Using the unnamed code, the bulk modulus and volume per atom were calculated at the PBE level for 10 crystals that contain germanium, and the values are summarised in the following table.

| crystal | structure | bulk modulus (GPa) | volume per atom (Å³) |
|---|---|---|---|
| Ti3GeO8 | P2/m | 206.29 | 10.44 |
| ZrHfSiGeO8 | Pmmm | 202.65 | 11.14 |
| Ge2SiN4 | P2_1/m | 193.32 | 11.99 |
| Pt8SiGe3 | P4/mmm | 183.78 | 16.76 |
| RuGe | P2_13 | 171.40 | 14.63 |
| Ge3PbO8 | Cmmm | 168.44 | 10.91 |
| Co4SiGe3 | R3 | 167.52 | 12.05 |
| TaGe2 | P6_222 | 150.16 | 16.40 |
| Si3Ge | P-4m2 | 81.48 | 21.17 |
| CdAg2GeSe4 | I-42m | 46.57 | 27.29 |

At 27.29 Å³, the volume per atom of CdAg2GeSe4 is the largest in the set. The smallest value, 10.44 Å³, belongs to Ti3GeO8. A higher bulk modulus is, on the whole, accompanied by a smaller volume per atom. The comparison of Pt8SiGe3 with Co4SiGe3 runs counter to this trend. Although Pt8SiGe3 has the higher bulk modulus of the two (183.78 GPa against 167.52 GPa), its volume per atom is larger (16.76 Å³ against 12.05 Å³). The mean volume per atom is 10.83 Å³ for the 3 crystals that contain oxygen and 17.18 Å³ for those that do not.